## Calculated minimum direct gaps of crystals that contain selenium

For 10 crystals that contain selenium, the minimum direct gaps have been calculated with PBEsol, using FLEUR. The results are collected in the table below. All calculations start from structures that had previously been relaxed with LDA. The column for mean atomic mass requires no calculation, since it is determined by the formula.

| crystal | structure | mean atomic mass (u) | minimum direct gap (eV) |
|---|---|---|---|
| CdPbSe2 | R3m | 119.39 | 1.6 |
| BiSeCl | Pnma | 107.80 | 1.6 |
| Bi2SeO2 | I4/mmm | 105.79 | 1.5 |
| CdSe | wurtzite | 95.69 | 0.6 |
| Li2Bi2Se3S | Imm2 | 87.60 | 0.7 |
| Zn2TeSe | P3m1 | 84.33 | 0.6 |
| ZnSe | zinc blende | 72.18 | 1.4 |
| CaZnSeS | P3m1 | 54.12 | 1.9 |
| MgZnSeS | P3m1 | 50.18 | 2.0 |
| Sc2SeS2 | I-4m2 | 46.60 | 0.4 |

The data do not show any evident connection between the mean atomic mass and the minimum direct gap. The largest minimum direct gap in the table belongs to MgZnSeS (2.0 eV), the smallest to Sc2SeS2 (0.4 eV).

The present calculations do not address whether all of these crystals can be made. Certain of them exist only on paper.